Substitution energy and distance to the site's neighbours of point defects in crystals that contain gallium

This table covers 9 point defects in crystals that contain gallium. For each, it gives the substitution energy and distance to the site's neighbours, calculated with SevenNet-l3i5 in SevenNet.

```
crystal     crystal structure                             defect  substitution energy (eV)  mean distance to neighbours (Å)
Th2GaH4                I4/mcm         Sn-doped, cell of 42 atoms                      -0.2                           3.2286
AlGaCl6                     –  Pb-doped, sheet, cell of 32 atoms                       0.9                           2.8138
AlGa3InSb5                R3m         Sn-doped, cell of 30 atoms                       0.3                           2.7775
GaS                         –  Sb-doped, sheet, cell of 36 atoms                       2.0                           2.6012
Ga4SbAsP2                Amm2         Si-doped, cell of 32 atoms                       1.0                           2.4371
Ga7Te10                   R32         Cl-doped, cell of 34 atoms                      -0.9                           2.3908
ScGaN2                   R-3m          O-doped, cell of 28 atoms                      -2.5                           2.2921
YGa2N3                   P3m1         Zn-doped, cell of 24 atoms                       1.6                           2.1158
Ga5BP6                   P3m1          C-doped, cell of 36 atoms                       1.9                           2.0298
```

No clear trend connects the substitution energy with the distance to the site's neighbours in this set. The largest distance to the site's neighbours in the table belongs to Sn-doped Th2GaH4 (3.2286 Å). The smallest distance to the site's neighbours belongs to C-doped Ga5BP6 (2.0298 Å). Only neutral defects are considered. The pure elements serve as the reservoirs for exchanged atoms.